## Calculated change in volume per atom, distance to the site's neighbours and density of states near the Fermi level for sulfur-doped crystals

Below are the change in volume per atom, distance to the site's neighbours and density of states near the Fermi level of 6 sulfur-doped crystals. All values come from PBE calculations run in the unnamed code.

| crystal | crystal structure | defect | change in volume (%) | mean distance to neighbours (Å) | DOS within 0.4 eV of the Fermi level (states/eV per atom) |
|---|---|---|---|---|---|
| MnNiP | P-62m | S-doped, cell of 27 atoms | 0.702 | 2.4354 | 0.68 |
| Zr6CN3 | R3 | S-doped, cell of 30 atoms | 2.754 | 2.4761 | 0.53 |
| FeNiB2 | Pmn2_1 | S-doped, cell of 32 atoms | 3.191 | 2.1707 | 0.51 |
| Zr5C2N3 | R-3m | S-doped, cell of 40 atoms | 1.802 | 2.4814 | 0.29 |
| SiSn | Pmma | S-doped, cell of 32 atoms | −2.234 | 2.7507 | 0.15 |
| TaN | WC type | S-doped, cell of 36 atoms | 2.362 | 2.3495 | 0.08 |

At 0.68 states/eV per atom, the density of states near the Fermi level of S-doped MnNiP is the highest in the set. The density of states near the Fermi level of S-doped TaN, 0.08 states/eV per atom, is the lowest. The density of states near the Fermi level and the change in volume per atom show no clear relation in this table.